Each row of the table belongs to one of 13 films with (110) faces and gives work function, surface energy and mean nearest-neighbour distance, calculated with PBE in SIESTA.

```
crystal       crystal structure    film  work function (eV)  surface energy (J/m²)  mean nearest-neighbour distance (Å)
IrRu(110)                P4/mmm   5.7 Å               4.784                    3.4                               2.6496
Ta(110)                     bcc   7.0 Å               4.317                    2.6                               2.8109
NiCu(110)                P4/mmm   7.0 Å               4.625                    2.1                               2.4586
V2ZnAl(110)              P4/mmm   5.5 Å               3.705                    2.1                               2.5707
WP(110)                  I4_1md   4.5 Å               4.707                    1.8                               2.4391
AlNi(110)             CsCl type  12.1 Å               4.579                    1.7                               2.4762
IrO2(110)                rutile   9.5 Å               5.797                    1.6                               1.9708
Ni2AuSn(110)            Heusler   4.4 Å               4.482                    1.2                               2.6218
MgAu(110)             CsCl type   4.6 Å               3.617                    1.0                               2.8350
CoTe2(110)                 Pa-3   6.7 Å               4.677                    0.7                               2.5300
Li(110)                     fcc  10.7 Å               2.340                    0.6                               2.9940
CdTe(110)             rock salt  10.7 Å               4.620                    0.4                               2.9786
InBi(110)           zinc blende  19.4 Å               3.939                    0.3                               2.9663
```

- With 2.9940 Å, Li(110) has the largest mean nearest-neighbour distance in the table, while IrO2(110) has the smallest, 1.9708 Å.
- On the whole, the crystals with a larger work function are those with a smaller mean nearest-neighbour distance, with some exceptions.
- Compare CdTe(110) with V2ZnAl(110): CdTe(110) has the larger work function, 4.620 eV against 3.705 eV, and still its mean nearest-neighbour distance (2.9786 Å) is larger than that of V2ZnAl(110) (2.5707 Å).
- The same kind of exception occurs for IrRu(110) against AlNi(110). With 4.784 eV, IrRu(110) has the larger work function of the two (4.579 eV for AlNi(110)), while its mean nearest-neighbour distance of 2.6496 Å is larger than the 2.4762 Å of AlNi(110).
- AlNi(110) and CdTe(110) have nearly the same work function, 4.579 eV and 4.620 eV, yet clearly different values of mean nearest-neighbour distance: 2.4762 Å and 2.9786 Å.